The following surface energy, ionisation energy and band gap of 9 films with (001) faces were calculated with GPAW 26.7.0 with local orbitals at the PBEsol level.

<table>
<tr><th>crystal</th><th>crystal structure</th><th>film</th><th>surface energy (J/m²)</th><th>ionisation energy (eV)</th><th>band gap (eV)</th></tr>
<tr><td>AgF(001)</td><td>rock salt</td><td>4.9 Å</td><td>0.416</td><td>5.855</td><td>0.20</td></tr>
<tr><td>SnTe(001)</td><td>rock salt</td><td>6.3 Å</td><td>0.254</td><td>3.892</td><td>0.51</td></tr>
<tr><td>PtP2(001)</td><td>Pa-3</td><td>5.7 Å</td><td>1.502</td><td>5.496</td><td>0.51</td></tr>
<tr><td>PbSe(001)</td><td>rock salt</td><td>18.5 Å</td><td>0.313</td><td>4.358</td><td>0.71</td></tr>
<tr><td>TiCu4S4(001)</td><td>I-42m</td><td>10.5 Å</td><td>0.393</td><td>5.628</td><td>0.87</td></tr>
<tr><td>SiO2(001)</td><td>rutile</td><td>4.0 Å</td><td>3.301</td><td>6.832</td><td>1.89</td></tr>
<tr><td>MgS(001)</td><td>rock salt</td><td>5.2 Å</td><td>0.575</td><td>6.025</td><td>3.26</td></tr>
<tr><td>HfO2(001)</td><td>P2_1/c</td><td>10.4 Å</td><td>1.893</td><td>7.160</td><td>3.65</td></tr>
<tr><td>ZrO2(001)</td><td>P4_2/mnm</td><td>6.5 Å</td><td>1.636</td><td>6.540</td><td>3.77</td></tr>
</table>

Among these crystals, the highest ionisation energy belongs to HfO2(001) and the lowest ionisation energy to SnTe(001). A higher surface energy generally goes with a higher ionisation energy across these crystals. PtP2(001) and AgF(001) go against this tendency: PtP2(001) has the higher surface energy (1.502 J/m² against 0.416 J/m²), yet its ionisation energy is lower (5.496 eV against 5.855 eV). For the 3 crystals that contain oxygen, the mean ionisation energy comes to 6.844 eV, while the other crystals give 5.209 eV.